## A table of maximum zone-centre phonon frequency without LO shift and c-axis Drude plasma energy for crystals of two elements

Calculated values of maximum zone-centre phonon frequency without LO shift and c-axis Drude plasma energy for 12 crystals of two elements are collected in the table. All calculations used PBE and were run in Quantum ESPRESSO 7.5.

```
crystal  structure  max. phonon at Γ, no LO shift (cm⁻¹)  c-axis Drude plasma energy (eV)
CuPd     CsCl type                                208.54                            5.674
CoPt        P4/mmm                                209.22                            6.477
MnGa        P4/mmm                                257.00                            6.298
AlNi     CsCl type                                289.86                            7.112
TiAl        P4/mmm                                302.63                            4.463
SrSi2    CdI2 type                                402.20                            2.525
BeNi     CsCl type                                479.78                            6.494
MoN        WC type                                481.04                            8.371
NbC        WC type                                483.79                            4.986
TiN      rock salt                                505.90                            7.659
WC         WC type                                606.95                            3.095
NbN      NiAs type                                639.13                            3.715
```

The lowest c-axis Drude plasma energy, 2.525 eV, belongs to SrSi2, and the highest, 8.371 eV, to MoN. Between the maximum zone-centre phonon frequency without LO shift and the c-axis Drude plasma energy of these crystals there is no clear connection. MoN and NbC have nearly the same maximum zone-centre phonon frequency without LO shift, 481.04 cm⁻¹ and 483.79 cm⁻¹, but clearly different values of c-axis Drude plasma energy, 8.371 eV and 4.986 eV.